## Computed elastic constant C11, Poisson's ratio, longitudinal speed of sound and transverse speed of sound for crystals that contain tin

Using rigid-ion Morse as implemented in LAMMPS, we obtain the elastic constant C11, Poisson's ratio, longitudinal speed of sound and transverse speed of sound of 11 crystals that contain tin, shown in the table.

\begin{tabular}{lrrrrr}
\hline
crystal & structure & C11 (GPa) & Poisson's ratio & longitudinal speed of sound (km/s) & transverse speed of sound (km/s) \\
\hline
SnSiO4 & F-43m & 113.29 & 0.3891 & 7.05 & 3.004 \\
Ba3Sn2O7 & I4/mmm & 216.00 & 0.2862 & 5.35 & 2.926 \\
Sr2ZrSnO6 & P4/mmm & 289.28 & 0.2587 & 7.18 & 4.097 \\
Sr2TiSnO6 & Fm-3m & 265.02 & 0.2589 & 7.08 & 4.037 \\
Mg3ZnSi2Sn2O12 & R3 & 325.44 & 0.3058 & 7.08 & 3.745 \\
Mg2Zn2Ge3SnO12 & R3 & 350.11 & 0.3055 & 7.01 & 3.708 \\
SnO2 & Pa-3 & 417.81 & 0.2634 & 7.32 & 4.148 \\
Ba2SnO4 & I4/mmm & 188.05 & 0.2918 & 5.00 & 2.710 \\
GeSnO4 & P-42\_1m & 366.43 & 0.2602 & 8.04 & 4.577 \\
TiCo2SnO6 & R3 & 296.80 & 0.3049 & 6.42 & 3.402 \\
Zn4SiSnO8 & F-43m & 188.72 & 0.3492 & 6.06 & 2.918 \\
\hline
\end{tabular}

The data show a broad trend in which the transverse speed of sound is higher where the elastic constant C11 is higher. Mg2Zn2Ge3SnO12 departs from this trend: its elastic constant C11 is higher than that of Sr2ZrSnO6 (350.11 GPa against 289.28 GPa), yet its transverse speed of sound is lower (3.708 km/s against 4.097 km/s). Crystals that contain silicon, 3 in number, reach a mean elastic constant C11 of 209.15 GPa, while the others reach 298.69 GPa. With 417.81 GPa, SnO2 tops the table in elastic constant C11, and SnSiO4 comes last with 113.29 GPa.